## Lattice parameter a and density of crystals with the bcc structure

VASP calculations at the RPBE+D4 level were carried out for 9 crystals with the bcc structure, and the resulting lattice parameter a and density are tabulated below.

```
crystal  a (Å)  density (g/cm³)
Ti       3.251              4.6
Zn       3.083              7.4
Sb       3.713              7.9
Mo       3.133             10.4
Ag       3.244             10.5
Bi       3.911             11.6
Pd       3.108             11.8
Hf       3.549             13.3
Pt       3.122             21.3
```

Of all entries, the lattice parameter a is largest for Bi (3.911 Å) and smallest for Zn (3.083 Å). No systematic connection is found between the density and the lattice parameter a of the crystals listed. A close match in the density is found between Bi and Pd (11.6 g/cm³ and 11.8 g/cm³). Their lattice parameters a, 3.911 Å and 3.108 Å, are clearly apart.